### Data on band gap and ionisation energy for films with (11-20) faces that contain nitrogen

This table gives the band gap and ionisation energy of 6 films with (11-20) faces that contain nitrogen. Every value was computed with PBE+D4 using CP2K 2026.2. Structures used here were relaxed beforehand with PBEsol.

```
crystal	crystal structure	film	band gap (eV)	ionisation energy (eV)
In2AsN(11-20)	P3m1	3.9 Å	1.419	5.100
Ga2PN(11-20)	R3m	5.3 Å	0.718	5.169
InAlN2(11-20)	P3m1	9.9 Å	1.095	5.315
AlGaPN(11-20)	P3m1	7.0 Å	1.148	5.415
GaAlN2(11-20)	P3m1	7.9 Å	2.190	5.691
GaAl3N4(11-20)	P3m1	6.3 Å	2.576	5.876
```

Values of band gap range from 0.718 eV for Ga2PN(11-20) up to 2.576 eV for GaAl3N4(11-20). As a rule, though not always, the entries with a larger band gap also show a higher ionisation energy. For In2AsN(11-20) (band gap 1.419 eV, ionisation energy 5.100 eV) and InAlN2(11-20) (band gap 1.095 eV, ionisation energy 5.315 eV), the tendency fails: the larger band gap belongs to In2AsN(11-20), yet its ionisation energy is lower.